## Table of calculated formation energy, minimum direct gap and effective electron mass: crystals of space group C2/m

Listed below are 12 crystals of space group C2/m together with their formation energy, minimum direct gap and effective electron mass. Each value comes from a calculation with PBE in CP2K 2026.2.

| crystal | formation energy (eV/atom) | minimum direct gap (eV) | electron mass (mₑ) |
|---|---|---|---|
| AlInO3 | -2.109 | 1.917 | 0.2 |
| TlAu3S2 | -0.061 | 0.744 | 0.3 |
| Al4GaN5 | -1.008 | 3.565 | 0.4 |
| TaPb2BiS6 | -0.546 | 0.656 | 0.3 |
| LaLuO3 | -3.360 | 3.909 | 1.4 |
| ScIn2Cu3O6 | -1.497 | 1.149 | 0.5 |
| AlInSi2O7 | -2.453 | 2.935 | 0.5 |
| TiPt2SnS8 | -0.537 | 0.703 | 0.4 |
| ZrSiSn2O8 | -2.120 | 2.019 | 0.3 |
| LaYCu2O4 | -2.306 | 2.643 | 0.7 |
| Sr2PtSO6 | -1.615 | 2.066 | 0.8 |
| Al4GeO8 | -2.636 | 3.628 | 0.4 |

In most cases, a larger minimum direct gap goes together with a lower formation energy. Compare Al4GaN5 and ZrSiSn2O8: the minimum direct gap is larger for Al4GaN5 (3.565 eV as opposed to 2.019 eV), yet the formation energy of Al4GaN5 is higher, at -1.008 eV/atom against -2.120 eV/atom.